The table lists the maximum gap near the Fermi level and maximum atomic spin moment of 7 point defects in crystals that contain fluorine. All values were calculated with PBEsol in CP2K 2026.2. The crystal structures were relaxed with r2SCAN before these calculations.

```json
[
  {"crystal": "RbCdF3", "crystal structure": "cubic perovskite", "defect": "Cd vacancy, cell of 39 atoms", "max. gap near the Fermi level (eV)": 3.4, "max. spin moment of an atom (μB)": 0.0},
  {"crystal": "BaAlBO3F2", "crystal structure": "P-62c", "defect": "Ba vacancy, cell of 47 atoms", "max. gap near the Fermi level (eV)": 6.3, "max. spin moment of an atom (μB)": 0.2},
  {"crystal": "SrF2", "crystal structure": "fluorite", "defect": "Ag-doped, cell of 24 atoms", "max. gap near the Fermi level (eV)": 4.1, "max. spin moment of an atom (μB)": 0.7},
  {"crystal": "SrClF", "crystal structure": "P4/nmm", "defect": "Te-doped, cell of 24 atoms", "max. gap near the Fermi level (eV)": 3.9, "max. spin moment of an atom (μB)": 0.8},
  {"crystal": "LiF", "crystal structure": "wurtzite", "defect": "S-doped, cell of 36 atoms", "max. gap near the Fermi level (eV)": 4.7, "max. spin moment of an atom (μB)": 0.9},
  {"crystal": "Cs2NaYF6", "crystal structure": "Fm-3m", "defect": "8.33% S", "max. gap near the Fermi level (eV)": 4.0, "max. spin moment of an atom (μB)": 1.0},
  {"crystal": "CaF2", "crystal structure": "fluorite", "defect": "Mn-doped, cell of 24 atoms", "max. gap near the Fermi level (eV)": 3.9, "max. spin moment of an atom (μB)": 4.9}
]
```

In this table, the maximum atomic spin moment says little about the maximum gap near the Fermi level.